A comparison of volume per atom, elastic constant C12 and longitudinal speed of sound across crystals that contain nickel

The table below lists the volume per atom, elastic constant C12 and longitudinal speed of sound of 8 crystals that contain nickel, all calculated with SevenNet-l3i5 in SevenNet 0.13.0.

| crystal | volume per atom (Å³) | C12 (GPa) | longitudinal speed of sound (km/s) |
|---|---|---|---|
| NiAuSn2 (P3m1) | 20.303 | 81.3 | 3.44 |
| Co2NiPt12 (I4/m) | 14.872 | 202.6 | 4.37 |
| GaNi5As (P4/mmm) | 12.337 | 125.4 | 5.24 |
| FeNiIr2 (P-6m2) | 12.568 | 284.3 | 5.24 |
| V6NiSn (Pm-3) | 13.999 | 138.7 | 5.29 |
| Fe3Co4Ni (P-6m2) | 11.265 | 176.4 | 5.67 |
| Co2NiPtSi8 (R3m) | 13.648 | 130.6 | 5.68 |
| Co2NiRh (P3m1) | 11.917 | 204.6 | 5.81 |

Broadly speaking, the volume per atom falls as the longitudinal speed of sound rises, though there are some exceptions. One exception concerns Co2NiPtSi8 and GaNi5As. The longitudinal speed of sound is higher for Co2NiPtSi8 (5.68 km/s) than for GaNi5As (5.24 km/s), while the volume per atom of Co2NiPtSi8, at 13.648 Å³, is larger than that of GaNi5As, at 12.337 Å³. The volume per atom is largest for NiAuSn2, at 20.303 Å³, and smallest for Fe3Co4Ni, at 11.265 Å³.